# Calculated surface energy, density of states near the Fermi level and mean nearest-neighbour distance of films with (0001) faces

We calculated the surface energy, density of states near the Fermi level and mean nearest-neighbour distance of 9 films with (0001) faces at the r2SCAN level with GPAW. The values are listed in the table below.

\begin{tabular}{lrrrrr}
\hline
crystal & crystal structure & film & surface energy (J/m²) & DOS within 0.2 eV of the Fermi level (states/eV per atom) & mean nearest-neighbour distance (Å) \\
\hline
Ga(0001) & R-3m & 6.1 Å & 0.598 & 0.409 & 2.515 \\
WMo2(0001) & CdI2 type & 5.4 Å & 3.341 & 1.019 & 2.526 \\
NbSi2(0001) & P6\_222 & 11.0 Å & 2.405 & 0.716 & 2.581 \\
Cu3Sn(0001) & P6\_3/mmc & 4.2 Å & 1.028 & 0.507 & 2.593 \\
Al(0001) & P6\_3/mmc & 4.6 Å & 0.865 & 0.559 & 2.822 \\
Zr(0001) & P6/mmm & 5.2 Å & 2.256 & 1.329 & 2.894 \\
Li(0001) & hcp & 20.0 Å & 0.496 & 0.460 & 3.029 \\
Hf(0001) & hcp & 12.5 Å & 1.951 & 1.111 & 3.037 \\
Bi(0001) & R-3m & 11.6 Å & 0.168 & 0.117 & 3.074 \\
\hline
\end{tabular}

Across the table, the density of states near the Fermi level is highest for Zr(0001) (1.329 states/eV per atom) and lowest for Bi(0001) (0.117 states/eV per atom). In most cases, a crystal whose surface energy is higher also has a density of states near the Fermi level that is higher. The trend does not hold for WMo2(0001) and Zr(0001). The surface energy is higher for WMo2(0001) (3.341 J/m²) than for Zr(0001) (2.256 J/m²), but the density of states near the Fermi level of WMo2(0001), 1.019 states/eV per atom, is lower than the 1.329 states/eV per atom of Zr(0001).